# Results for crystals of three elements: volume per atom, basal-plane Drude plasma energy, density and formation energy

For 11 crystals of three elements, volume per atom, basal-plane Drude plasma energy, density and formation energy were calculated with PBE in VASP 6.6.1 and are tabulated below.

| crystal | structure | volume per atom (Å³) | basal-plane Drude plasma energy (eV) | density (g/cm³) | formation energy (eV/atom) |
|---|---|---|---|---|---|
| TiAlN | I-4m2 | 12.012 | 3.37 | 4.09 | -0.756 |
| BeAl2Ni3 | P-3m1 | 11.171 | 7.07 | 5.92 | -0.549 |
| LaRhSi3 | I4mm | 18.131 | 4.19 | 5.97 | -0.842 |
| Al2NiAg | P-6m2 | 14.753 | 5.67 | 6.21 | -0.269 |
| SrCo2As2 | I4/mmm | 18.366 | 4.19 | 6.43 | -0.610 |
| WSiC2 | P-4m2 | 11.952 | 5.77 | 8.20 | 0.431 |
| Zr2HfC3 | P-3m1 | 12.889 | 3.23 | 8.52 | -0.953 |
| HfTiC | R3m | 14.828 | 3.97 | 8.90 | -0.679 |
| HfTiC2 | R-3m | 11.394 | 3.51 | 9.12 | -0.908 |
| TaNbCo2 | P4/mmm | 14.599 | 4.47 | 11.14 | -0.091 |
| VW2N3 | R32 | 9.816 | 5.89 | 12.99 | -0.535 |

The highest basal-plane Drude plasma energy belongs to BeAl2Ni3 (7.07 eV), the lowest to Zr2HfC3 (3.23 eV). Where the formation energy is higher, the basal-plane Drude plasma energy is usually higher too. This does not hold for TaNbCo2 and BeAl2Ni3. Although TaNbCo2 has the higher formation energy (-0.091 eV/atom against -0.549 eV/atom), its basal-plane Drude plasma energy of 4.47 eV is lower than the 7.07 eV of BeAl2Ni3. Mean basal-plane Drude plasma energy: 3.57 eV for the 3 crystals that contain hafnium, 5.08 eV for the others. Measured volumes are usually slightly smaller than those from PBE, so its densities are usually slightly too low.